Mean nearest-neighbour distance and elastic constant C11 for crystals of four elements

Listed below are 7 crystals of four elements with their mean nearest-neighbour distance and elastic constant C11. All values were calculated with CHGNet 0.3.0+D3(BJ), using the chgnet package.

| crystal | structure | mean nearest-neighbour distance (Å) | C11 (GPa) |
|---|---|---|---|
| Li2TaAsO6 | R3 | 1.91 | 207 |
| Sc3Al3WO12 | R3 | 1.92 | 193 |
| Li2TaSbO6 | R3 | 1.98 | 164 |
| CsKMnF4 | I4mm | 2.33 | 71 |
| MgZnSeS | P3m1 | 2.38 | 73 |
| ZnCdSeS | P3m1 | 2.41 | 78 |
| ZnHgSeS | P3m1 | 2.42 | 75 |

Broadly, as the mean nearest-neighbour distance rises here, the elastic constant C11 falls. ZnCdSeS goes against this. Its mean nearest-neighbour distance is larger than that of CsKMnF4 (2.41 Å against 2.33 Å), yet its elastic constant C11 is higher (78 GPa against 71 GPa). The 3 crystals that contain oxygen have a mean elastic constant C11 of 188 GPa. The others average 74 GPa.